**Computed mean nearest-neighbour distance, minimum optical phonon frequency and density for crystals that contain tin**

The table below gives the mean nearest-neighbour distance, minimum optical phonon frequency and density of 7 crystals that contain tin, all calculated with PET-OMat-S in UPET.

| crystal | structure | mean nearest-neighbour distance (Å) | min. optical phonon at Γ (cm⁻¹) | density (g/cm³) |
|---|---|---|---|---|
| CdFe3Sn | R3m | 2.5681 | 67 | 8.28 |
| Zn2SnS3 | P-3m1 | 2.6317 | -89 | 4.98 |
| Ti3SnC4 | P-43m | 2.0766 | 144 | 4.57 |
| AuSn2Sb2 | C222 | 2.9461 | 27 | 8.42 |
| Si6Ge7Sn2C | P3m1 | 2.3664 | 18 | 4.34 |
| AgSnN | P6_3mc | 2.3730 | -51 | 7.86 |
| Ta6GaSn | P-6m2 | 2.8727 | -58 | 14.44 |

The density ranges from 4.34 g/cm³ for Si6Ge7Sn2C up to 14.44 g/cm³ for Ta6GaSn. On the whole, crystals with a larger mean nearest-neighbour distance also have a higher density, though not without exceptions. The trend breaks down for Zn2SnS3 and CdFe3Sn. Although Zn2SnS3 has the larger mean nearest-neighbour distance of the two (2.6317 Å and 2.5681 Å), its density is lower than that of CdFe3Sn (4.98 g/cm³ and 8.28 g/cm³). Imaginary phonon frequencies are given as negative numbers in the table. A negative value therefore means the structure isn't stable in this form.